## Computed defect formation energy, maximum gap near the Fermi level and maximum shift of a host atom for lithium interstitials

The table that follows reports the defect formation energy, maximum gap near the Fermi level and maximum shift of a host atom of 17 lithium interstitials, each calculated with r2SCAN in the unnamed code.

| crystal | crystal structure | defect | defect formation energy (eV) | max. gap near the Fermi level (eV) | max. shift of a host atom (Å) |
|---|---|---|---|---|---|
| Na2LiRh3O6 | C2/m | Li interstitial, cell of 37 atoms | 1.0 | 1.70 | 1.03 |
| KMgF3 | cubic perovskite | Li interstitial, cell of 41 atoms | 3.8 | 8.21 | 0.36 |
| SiO2 | P6_322 | Li interstitial, cell of 37 atoms | 1.8 | 5.85 | 0.46 |
| MgZnO2 | Cmmm | Li interstitial, cell of 33 atoms | 0.5 | 2.50 | 0.31 |
| Sc2InN3 | P-3m1 | Li interstitial, cell of 49 atoms | 2.6 | 1.10 | 0.31 |
| ZnO | P4_2/mnm | Li interstitial, cell of 33 atoms | -0.4 | 1.16 | 0.31 |
| Al3GaO6 | R3 | Li interstitial, cell of 41 atoms | 2.8 | 5.15 | 0.32 |
| Y2O3 | R-3c | Li interstitial, cell of 31 atoms | 2.0 | 3.98 | 0.34 |
| BeCdGe2As4 | I-4 | Li interstitial, cell of 33 atoms | 0.0 | 0.47 | 0.14 |
| Zn4CdTeSe4 | R3m | Li interstitial, cell of 31 atoms | 0.2 | 0.52 | 0.21 |
| Li3AsO4 | Pmn2_1 | Li interstitial, cell of 33 atoms | 1.5 | 4.94 | 0.34 |
| GaInO3 | C2/m | Li interstitial, cell of 31 atoms | -0.4 | 2.28 | 0.29 |
| Al2Ga5Sb7 | Imm2 | Li interstitial, cell of 29 atoms | 0.2 | 0.76 | 0.13 |
| MgVO2 | C2/m | Li interstitial, cell of 33 atoms | 5.3 | 0.88 | 0.24 |
| Sc3InN4 | R-3m | Li interstitial, cell of 33 atoms | 2.7 | 0.94 | 0.30 |
| MnNiHO3 | Cmc2_1 | Li interstitial, cell of 25 atoms | -0.3 | 1.17 | 0.25 |
| LaGaSe2O | Pca2_1 | Li interstitial, cell of 41 atoms | -0.2 | 1.33 | 0.41 |

As a rule, though not without exceptions, a larger maximum gap near the Fermi level goes along with a larger maximum shift of a host atom in this set. An exception is the Li interstitial in Al3GaO6: its maximum gap near the Fermi level is larger than that of the Li interstitial in Na2LiRh3O6 (5.15 eV against 1.70 eV), yet its maximum shift of a host atom is smaller (0.32 Å against 1.03 Å). Of all the entries, the Li interstitial in Na2LiRh3O6 reaches the largest maximum shift of a host atom, 1.03 Å, whereas the Li interstitial in Al2Ga5Sb7 shows the smallest, 0.13 Å.

The defect energies are for neutral defects, where atoms are exchanged with the pure elements.